Calculated mean nearest-neighbour distance, density and formation energy of crystals that contain oxygen

For 10 crystals that contain oxygen we calculated the mean nearest-neighbour distance, density and formation energy with r2SCAN in VASP 6.6.1, and the results are in the table below. The mean atomic mass is not a calculated result. It follows directly from the formula.

| crystal | mean nearest-neighbour distance (Å) | density (g/cm³) | mean atomic mass (u) | formation energy (eV/atom) |
|---|---|---|---|---|
| CuO (P4_2/mmc) | 1.9360 | 6.1 | 39.8 | −0.7397 |
| NaHO (P2_1/m) | 1.4047 | 2.2 | 13.3 | −1.4566 |
| Sr2CuSO2 (Immm) | 2.1907 | 4.7 | 50.5 | −1.8730 |
| Ca2SnPbO6 (P4/mmm) | 2.2023 | 6.0 | 50.2 | −2.0051 |
| TiGeO3 (cubic perovskite) | 2.0886 | 4.9 | 33.7 | −2.1455 |
| Sr2SnPbO6 (I4/m) | 2.1768 | 7.0 | 59.7 | −2.2138 |
| Ba3In2O6 (I4/mmm) | 2.2550 | 6.4 | 67.1 | −2.4508 |
| Ba2TaBiO6 (Amm2) | 2.1470 | 7.5 | 76.1 | −2.6838 |
| KScTi2O6 (Pmm2) | 1.9533 | 3.7 | 27.6 | −3.2660 |
| Zr3NbO8 (Pmmm) | 2.1805 | 6.3 | 41.2 | −3.4409 |

There is a rough trend that the mean atomic mass is higher where the mean nearest-neighbour distance is larger. Ca2SnPbO6 and Ba2TaBiO6 do not follow this. The mean nearest-neighbour distance of Ca2SnPbO6 is larger (2.2023 Å versus 2.1470 Å), but its mean atomic mass of 50.2 u is lower than the 76.1 u of Ba2TaBiO6. The mean nearest-neighbour distance hardly differs between Ba2TaBiO6 (2.1470 Å) and Zr3NbO8 (2.1805 Å). The mean atomic mass does, though: 76.1 u for Ba2TaBiO6, 41.2 u for Zr3NbO8.